Calculated band gaps for crystals that contain lutetium

The band gaps of 16 crystals that contain lutetium were calculated with r2SCAN, using GPAW, and are given in the table. The mean atomic mass is fixed by the formula and is not a result of the runs.

```
crystal	structure	mean atomic mass (u)	band gap (eV)
LuIn3	Cu3Au type	129.9	0.00
Ba2LuCu3O6	P4/mmm	61.4	0.00
LaLuRu6Si4	P6/mmm	86.1	0.00
LuPd	CsCl type	140.7	0.00
LuPd2Si2	I4/mmm	88.8	0.00
LuOs2Si2	I4/mmm	122.3	0.00
LuYZrTa	Pmm2	134.0	0.00
Lu2GeTe	I-42d	137.5	0.66
Lu2CdS4	spinel	84.4	1.57
LuCuS2	P3m1	75.7	1.65
LuAl2BiO6	P4/mmm	53.4	3.42
La2LuAlO6	P-6m2	57.6	3.85
LuHfAlO5	Amm2	57.6	4.02
CsLuC2O6	C2/c	42.8	5.05
LuPO4	I4_1/amd	45.0	6.91
LuYF6	Fm-3m	47.2	6.93
```

Crystals with a higher mean atomic mass mostly have a smaller band gap, with some exceptions. Compare Lu2GeTe and Ba2LuCu3O6. Lu2GeTe has a higher mean atomic mass (137.5 u vs 61.4 u), but its band gap is larger: 0.66 eV vs 0.00 eV. For the 6 crystals that contain oxygen, mean band gap is 3.88 eV. For all others it is 1.08 eV.